11 crystals of two elements listed. Their densities of states near the Fermi level were calculated with PBEsol, run in GPAW 26.7.0. Relaxation was done separately, with PBE. Mean atomic mass was taken from the chemical formula. No calculation involved.

| crystal | structure | DOS within 0.2 eV of the Fermi level (states/eV per atom) | mean atomic mass (u) |
|---|---|---|---|
| Si3Sn | Pmma | 0.2 | 50.74 |
| Zn5Sn | R32 | 0.3 | 74.27 |
| Ag3Au | Cmmm | 0.3 | 130.15 |
| Ga3Pt5 | Cmmm | 0.3 | 148.07 |
| Mg4N | Pm-3m | 0.4 | 22.25 |
| YGa3 | Cu3Au type | 0.4 | 74.52 |
| NbMo2 | I4/mmm | 0.5 | 94.94 |
| GePb | I-4m2 | 0.5 | 139.91 |
| TiH2 | fluorite | 0.6 | 16.63 |
| TiTe | NiAs type | 0.8 | 87.73 |
| Sr3Ca | Cu3Au type | 1.3 | 75.73 |

Density of states near the Fermi level and mean atomic mass do not follow each other here in any clear way. For density of states near the Fermi level, Sr3Ca is at the top with 1.3 states/eV per atom and Si3Sn at the bottom with 0.2 states/eV per atom.